The table holds 16 crystals of space group P2/m that contain tin with their mean nearest-neighbour distance, lattice parameter b and formation energy, all calculated with SevenNet-l3i5 using SevenNet 0.13.0.

| crystal | mean nearest-neighbour distance (Å) | b (Å) | formation energy (eV/atom) |
|---|---|---|---|
| GeSnTe2 | 3.07 | 4.3962 | -0.1771 |
| CuAgAu2Sn4 | 2.79 | 4.3344 | -0.1013 |
| Cu3AuSn4 | 2.66 | 4.2431 | -0.0529 |
| CoCuAu2Sn4 | 2.66 | 4.2173 | -0.1231 |
| Ge5Sn | 2.52 | 4.1614 | 0.0160 |
| Ni2CuAgSn4 | 2.60 | 4.1299 | -0.1208 |
| Si3Sn | 2.44 | 4.0515 | 0.1348 |
| Ni2CuPdSn4 | 2.62 | 4.0332 | -0.2569 |
| HfSn3O8 | 2.09 | 3.2380 | -2.1155 |
| LiSn | 3.02 | 3.2374 | -0.3293 |
| Zr2GeSnO8 | 2.03 | 3.1900 | -2.4160 |
| SiSn3O8 | 1.96 | 3.1201 | -1.7886 |
| Cd4SiSnO8 | 2.06 | 3.1068 | -1.4530 |
| Mg4ZnSnO6 | 2.14 | 3.0962 | -2.0335 |
| Si2GeSnO8 | 1.83 | 2.8776 | -2.0302 |
| Si3SnO8 | 1.83 | 2.8247 | -2.2554 |

Where the lattice parameter b is larger, the formation energy is usually higher too. The rule is not strict. One exception is GeSnTe2: its lattice parameter b is larger than that of Si3Sn (4.3962 Å against 4.0515 Å), yet its formation energy is lower (-0.1771 eV/atom against 0.1348 eV/atom). A caveat: calculations of this kind don't show which of these crystals can be made, and a few exist only in theory.